# Table of band gap and electron affinity for films that contain sulfur

For 9 films that contain sulfur, the table gives the band gap and electron affinity as we calculate them with PBE+D3(BJ), using GPAW. Before these calculations, PBEsol relaxes all crystal structures.

| crystal | crystal structure | film | band gap (eV) | electron affinity (eV) |
|---|---|---|---|---|
| Na4Ag2S3(111) | – | 11 Å, Ag at the surface | 0.761 | 4.56 |
| ZnS(110) | zinc blende | 5.7 Å | 2.428 | 3.58 |
| Na2S(111) | – | 11 Å, Na at the surface | 2.455 | 1.59 |
| Cd2SeS(11-20) | P3m1 | 8.4 Å | 1.811 | 4.19 |
| Zn3Se2S(100) | Cmc2_1 | 11.7 Å | 2.209 | 3.67 |
| MgZn2CdS4(11-20) | P3m1 | 7.8 Å | 2.506 | 3.67 |
| Na2CdSnS4(001) | I-42m | 13.1 Å | 0.749 | 5.44 |
| CdZnS2(11-20) | P3m1 | 7.9 Å | 2.203 | 3.92 |
| In2CuAgS4(100) | I-4 | 11.2 Å | 0.979 | 4.01 |

The band gap tends to fall as the electron affinity rises: where the electron affinity is larger, the band gap is mostly smaller. The tendency does not hold for MgZn2CdS4(11-20) and ZnS(110). Although MgZn2CdS4(11-20) has the larger electron affinity of the two, 3.67 eV against 3.58 eV, its band gap of 2.506 eV is larger than the 2.428 eV of ZnS(110).